Let's start with the table. It has 17 point defects in crystals that contain niobium, and the change in volume per atom and distance to the site's neighbours for each come from calculations with MACE-MPA-0+D3(BJ) in MACE.

| crystal | crystal structure | defect | change in volume (%) | mean distance to neighbours (Å) |
|---|---|---|---|---|
| LiNbO3 | R3c | Se-doped, cell of 40 atoms | 4.0 | 2.4506 |
| Li16Nb2N8O | R-3 | Na-doped, cell of 27 atoms | 4.0 | 2.4223 |
| Nb4Ag2O11 | R3c | Cl-doped, cell of 34 atoms | 3.7 | 2.6027 |
| Ta3NbO10 | Cm | S-doped, cell of 28 atoms | 2.7 | 2.4147 |
| NaLiNb2O6 | R3 | Hg-doped, cell of 40 atoms | 2.3 | 2.4328 |
| Sr2NbAlO6 | Fm-3m | Zn-doped, cell of 40 atoms | 2.2 | 2.0410 |
| NbAlO4 | Pnc2 | Co-doped, cell of 24 atoms | 1.7 | 2.0250 |
| KNbCl6 | P2_1 | Hf-doped, cell of 32 atoms | 1.4 | 2.4483 |
| TaNbN2 | Cm | Hf-doped, cell of 32 atoms | 0.6 | 2.2201 |
| TaNbV2O10 | Pm | 5% N | 0.6 | 1.6042 |
| NbNO | P2_1/c | 12.5% C | 0.4 | 2.1183 |
| Nb2AsP | Pc | Ta-doped, cell of 32 atoms | 0.0 | 2.5484 |
| NbI2O | C2 | 25% Ta | 0.0 | 1.9478 |
| LiNbZnO4 | P4_122 | Ta-doped, cell of 28 atoms | -0.1 | 2.0136 |
| MgNb2O6 | P-42_1m | Ir-doped, cell of 36 atoms | -0.6 | 1.9754 |
| KNbO3 | R3m | W-doped, cell of 35 atoms | -1.2 | 1.8898 |
| NbCuO3 | R-3c | Ti-doped, cell of 40 atoms | -1.3 | 1.9979 |

Averaged over the 4 crystals that contain lithium, the change in volume per atom is 2.5 %, while the others come to 0.8 %. There's a tendency here. Where the change in volume per atom is larger, the distance to the site's neighbours is usually larger as well. Against the trend, Zn-doped Sr2NbAlO6 has a larger change in volume per atom than Ta-doped Nb2AsP, 2.2 % against 0.0 %, and a distance to the site's neighbours that is smaller, 2.0410 Å against 2.5484 Å.